**Table of band gap, effective electron mass and density for crystals that contain tin**

The following table reports calculated band gap, effective electron mass and density for 7 crystals that contain tin. The calculations were made with BLYP, and SIESTA 5.4.2 was used throughout. The values of mean atomic mass are taken from the formula of each crystal and were not calculated. The present calculations say nothing about whether each of these crystals can be made, and a number of them remain hypothetical.

```
crystal     structure  band gap (eV)  electron mass (mₑ)  density (g/cm³)  mean atomic mass (u)
NaLaSn2O6       I-42m          0.965               0.248              5.8                  49.5
Cs2MnSnTe4       Fddd          0.374               0.313              4.2                 118.7
SrCaTiSnO6       Pmmm          2.142               0.374              4.9                  39.0
Ca2HfSnO6        Amm2          2.471               0.378              5.4                  47.3
ZrSnPb2O6        P4mm          1.609               0.463              7.8                  72.0
Si2GeSnO8          P1          2.607               0.670              3.2                  31.3
Si2SnO6          C222          2.800               0.735              3.0                  30.1
```

As a rule, the effective electron mass and the band gap rise together in this table, although individual crystals may depart from this. An exception is found in Cs2MnSnTe4 and NaLaSn2O6. The effective electron mass of Cs2MnSnTe4 is larger (0.313 mₑ against 0.248 mₑ), but its band gap, at 0.374 eV, is smaller than that of NaLaSn2O6, at 0.965 eV. The largest effective electron mass in the table belongs to Si2SnO6 (0.735 mₑ). The smallest is that of NaLaSn2O6 (0.248 mₑ).